The table summarizes PBE results from VASP 6.6.1 for the volume per atom, bulk modulus, elastic constant C13 and longitudinal speed of sound of 14 crystals that contain sulfur.

```
crystal     structure  volume per atom (Å³)  bulk modulus (GPa)  C13 (GPa)  longitudinal speed of sound (km/s)
Be3HgSeS3        P3m1                 17.73               72.44         39                                 5.0
LiInS          P4/mmm                 22.32               30.01          1                                 3.7
B2TeS2         I4_1md                 17.07               67.27         25                                 6.0
LiYS2            R-3m                 20.41               48.60         22                                 5.2
Cd2TeS         P4/mmm                 25.05               56.71         35                                 3.8
LaHS           P4/nmm                 18.15               73.62         52                                 4.9
LaLuSO2          P3m1                 21.93               39.33         21                                 3.3
NaInS          P4/mmm                 27.94               22.17         −1                                 3.4
Zn5CdSeS5        P3m1                 21.68               63.29         38                                 4.8
ZnCd2SeS2        P3m1                 25.25               53.19         36                                 4.0
MgCd3SeS3        P3m1                 26.27               51.69         36                                 4.2
KLi2PS4         I-42m                 21.90               28.58         18                                 5.0
Mg2HgTe2S        P3m1                 31.15               38.46         25                                 3.5
MgZn3Te2S2       P3m1                 25.48               50.22         29                                 4.3
```

At one end of the range sits LaHS, with a bulk modulus of 73.62 GPa. At the other end is NaInS, with 22.17 GPa. The bulk modulus and the elastic constant C13 tend to rise together, with a higher bulk modulus generally accompanied by a higher elastic constant C13.

B2TeS2 does not fit this tendency: its bulk modulus is higher than that of MgCd3SeS3 (67.27 GPa against 51.69 GPa), yet its elastic constant C13 is lower (25 GPa against 36 GPa). The mean bulk modulus is 35.73 GPa among the 3 crystals that contain lithium and 53.49 GPa among the rest.